Numerical results for crystals of space group R-3m: volume per atom and elastic constant C13

The table lists the calculated volume per atom and elastic constant C13 of 17 crystals of space group R-3m. All values were obtained with EAM in LAMMPS.

```
crystal    volume per atom (Å³)  C13 (GPa)
Zr2Ti3                   19.726         60
Ti2Al3                   17.319         47
Al7Ag                    16.623         63
TiTaW2Mo4                16.243        170
TaW6Mo                   16.064        190
Al2Cu3Ag3                15.373         62
Co2Au3                   14.736        133
Cu3Ag2                   14.376         84
Ta7Ni6                   14.242         97
CoNi3Pd4                 13.202        113
Co4PdPt                  13.109         39
Cu6Au                    12.833         95
FeNi2Pt2                 12.771        117
NiCu2Pt                  12.101         95
FeCu                     11.846         81
Co3Ni3Cu2                11.429         56
FeCoNi2                  11.116         83
```

The volume per atom ranges from 11.116 Å³ for FeCoNi2 to 19.726 Å³ for Zr2Ti3. In this set, the volume per atom does not follow the elastic constant C13 in any clear way. The 3 crystals that contain titanium have a mean volume per atom of 17.763 Å³, the others a mean of 13.559 Å³.